Crystals of space group P-3m1: formation energy, c-axis Drude plasma energy and volume per atom

The table below gives the formation energy, c-axis Drude plasma energy and volume per atom of 9 crystals of space group P-3m1, calculated with PBEsol in the unnamed code. The mean atomic mass listed here requires no calculation beyond averaging the atomic masses in the formula. Some of the crystals considered exist only on paper, and calculations of this type give no indication of whether all of them can be made.

| crystal | mean atomic mass (u) | formation energy (eV/atom) | c-axis Drude plasma energy (eV) | volume per atom (Å³) |
|---|---|---|---|---|
| ZrSi2N3 | 31.6 | −0.7357 | 1.210 | 9.24 |
| HfV2C3 | 52.7 | −0.6113 | 3.668 | 9.86 |
| Ti2TaC2N | 52.5 | −1.2098 | 6.068 | 10.07 |
| Hf2TaC2N | 96.0 | −1.2482 | 4.791 | 11.52 |
| Zr2TaC2N | 66.9 | −1.2359 | 5.135 | 11.78 |
| ZrHf2C3 | 80.7 | −0.9817 | 3.420 | 12.39 |
| Ta3C2 | 113.4 | −0.6088 | 3.541 | 12.62 |
| Cu3Pt2 | 116.2 | 0.1563 | 5.178 | 14.78 |
| SrCd2Si2 | 73.7 | −0.0299 | 4.264 | 24.39 |

The c-axis Drude plasma energy and the volume per atom do not appear to be related in any consistent way here. Among the crystals that contain tantalum, 4 in all, the mean c-axis Drude plasma energy comes to 4.884 eV, whereas the other entries give a mean of 3.548 eV. In the series Ti2TaC2N 6.068 eV, Zr2TaC2N 5.135 eV, Hf2TaC2N 4.791 eV, where one element is swapped for the next one down its group, every step brings a drop in the c-axis Drude plasma energy. In terms of c-axis Drude plasma energy, Ti2TaC2N (6.068 eV) and ZrSi2N3 (1.210 eV) mark the two ends of the range.